Calculations with rSCAN, performed in VASP 6.6.1, provide the degree of spin polarisation near the Fermi level and density of states near the Fermi level of the 12 crystals that contain titanium shown below. For the relaxation of the structures, which was done first, PBE was used. Unlike the other columns, the mean atomic mass is derived from the formula rather than from the calculations.

| crystal | structure | degree of spin polarisation (%) | DOS within 0.2 eV of the Fermi level (states/eV per atom) | mean atomic mass (u) |
|---|---|---|---|---|
| Ca2TiMoO6 | I4/m | 79.4 | 0.321 | 32.00 |
| YTiO3 | P6_3/mmc | 60.1 | 0.493 | 36.95 |
| Sr2TiMoO6 | I4/m | 50.6 | 0.348 | 41.51 |
| Ba2TiVO6 | P4/mmm | 100.0 | 0.209 | 46.95 |
| LaTiO3 | P3m1 | 100.0 | 0.417 | 46.95 |
| TiAlCoNi | P4mm | 38.0 | 0.448 | 48.12 |
| TiTaO4 | Cmmm | 76.0 | 0.470 | 48.80 |
| Ba2TiRuO6 | P4/mmm | 81.4 | 0.147 | 51.96 |
| LaTi2BiO6 | P4/mmm | 47.6 | 0.505 | 53.96 |
| TiAlCoAg | P4mm | 40.9 | 0.667 | 60.41 |
| Zr2TiAl | Heusler | 30.3 | 0.714 | 64.32 |
| TiTaNi4 | F-43m | 42.2 | 1.099 | 77.26 |

Values of the density of states near the Fermi level extend from 1.099 states/eV per atom in the case of TiTaNi4 to 0.147 states/eV per atom in the case of Ba2TiRuO6. A higher degree of spin polarisation near the Fermi level tends to go with a lower density of states near the Fermi level, although the relation is not strict. Against this tendency, the density of states near the Fermi level of LaTi2BiO6 is higher than that of TiAlCoNi, 0.505 states/eV per atom as opposed to 0.448 states/eV per atom, even though LaTi2BiO6 has the higher degree of spin polarisation near the Fermi level of the two (47.6 % as opposed to 38.0 %). Separating the 8 crystals that contain oxygen from the rest gives mean density of states near the Fermi level values of 0.364 states/eV per atom and 0.732 states/eV per atom respectively.